For 14 crystals of space group P1 that contain oxygen, the densities were calculated with PBE using Quantum ESPRESSO, and the results are collected below. The mean atomic mass in the table is not a calculated result. It follows directly from the formula.

| crystal | mean atomic mass (u) | density (g/cm³) |
|---|---|---|
| YScSiGeO7 | 32 | 4.035 |
| ZnBe10CdO12 | 19 | 3.925 |
| Si3GeN4O2 | 24 | 3.214 |
| SiGeC2O8 | 21 | 2.768 |
| Ti3GeAs4O2 | 55 | 3.878 |
| ZrHfTi2O8 | 41 | 6.128 |
| LaYTa2O8 | 60 | 7.908 |
| HfTiSi2O8 | 34 | 2.943 |
| ZrTi3O8 | 30 | 4.037 |
| SiO2 | 20 | 1.903 |
| ScInSiGeO7 | 34 | 4.467 |
| ZrHf2TiO8 | 52 | 7.516 |
| Na2BiSbO4 | 55 | 5.642 |
| Zr2N2O | 45 | 5.783 |

Of all the crystals listed, LaYTa2O8 comes out with the highest density (7.908 g/cm³), while SiO2 has the lowest (1.903 g/cm³). In general, where the mean atomic mass is higher, the density is higher too, with some exceptions. It does not hold for Ti3GeAs4O2 and ScInSiGeO7. Here the crystal with the higher mean atomic mass, Ti3GeAs4O2 (55 u against 34 u), is also the one whose density is lower (3.878 g/cm³ against 4.467 g/cm³). Although the atoms in Ti3GeAs4O2 weigh more on average than those in ScInSiGeO7, Ti3GeAs4O2 has the lower density. Each atom in Ti3GeAs4O2 occupies 23.5 Å³, compared with 12.6 Å³ in ScInSiGeO7, and because density is mean atomic mass divided by volume per atom, the larger volume decides the matter. Volumes calculated with PBE tend to be a little larger than measured ones, which makes the densities a little too low.